**Band gap and formation energy of crystals of space group Cmmm that contain tellurium**

Listed here are 9 crystals of space group Cmmm that contain tellurium with their band gap and formation energy, as calculated with PBE in GPAW 26.7.0. Of the quantities listed, only the mean atomic mass is not a calculated value, because it is given by the formula.

| crystal | band gap (eV) | mean atomic mass (u) | formation energy (eV/atom) |
|---|---|---|---|
| GeSnTe4 | 0.000 | 117 | 0.165 |
| Ge3PbTe4 | 0.296 | 117 | −0.134 |
| CuGe3Te4 | 0.000 | 99 | −0.032 |
| NbTeO | 0.000 | 79 | −1.218 |
| Y4TeSeO4 | 1.606 | 63 | −3.027 |
| HfTeO4 | 1.376 | 62 | −2.095 |
| ZrTeO4 | 1.236 | 47 | −2.088 |
| TiTeO4 | 0.808 | 40 | −1.856 |
| Te2SO9 | 0.000 | 36 | −0.444 |

I see a general tendency for the formation energy to be lower in crystals whose band gap is larger. The formation energy of Ge3PbTe4 is higher than that of NbTeO (−0.134 eV/atom against −1.218 eV/atom), even though Ge3PbTe4 has the larger band gap (0.296 eV against 0.000 eV).

In the series TiTeO4 0.808 eV, ZrTeO4 1.236 eV, HfTeO4 1.376 eV a single element is replaced by the next one down its group each time, and each replacement raises the band gap. Among the crystals that contain germanium, 3 in all, the band gap averages 0.099 eV. The remaining crystals average 0.838 eV.